This table lists 14 crystals of space group Cmmm. For each one it gives the density of states near the Fermi level, volume per atom and density. All values were calculated with PBE in GPAW 26.7.0.

| crystal | DOS within 0.2 eV of the Fermi level (states/eV per atom) | volume per atom (Å³) | density (g/cm³) |
|---|---|---|---|
| Fe2NiPt | 0.63 | 12.83 | 11.8 |
| NbV | 1.64 | 15.91 | 7.5 |
| TaAl2 | 0.46 | 16.25 | 8.0 |
| Zr3NbN4 | 0.40 | 11.69 | 7.5 |
| Al7Ni | 0.39 | 15.48 | 3.3 |
| AlIn | 0.41 | 22.05 | 5.3 |
| Mn2Co2N | 0.70 | 10.47 | 7.7 |
| LiZr2InNi | 0.85 | 18.51 | 6.5 |
| YOs2ReSi2 | 0.72 | 16.51 | 11.9 |
| AlMo | 0.59 | 15.33 | 6.7 |
| CuIr | 1.00 | 13.73 | 15.5 |
| TiCrO4 | 0.28 | 10.24 | 4.4 |
| YRu2ReSi2 | 0.82 | 16.42 | 9.0 |
| ZnCuH4 | 0.19 | 8.94 | 4.1 |

For the density, the two ends are CuIr at 15.5 g/cm³ and Al7Ni at 3.3 g/cm³. Now compare the density of states near the Fermi level with the density. A higher density of states near the Fermi level mostly comes with a higher density. Here's an exception. The density of states near the Fermi level of LiZr2InNi, 0.85 states/eV per atom, is higher than the 0.46 states/eV per atom of TaAl2. Even so, the density of LiZr2InNi is lower: 6.5 g/cm³, where TaAl2 has 8.0 g/cm³.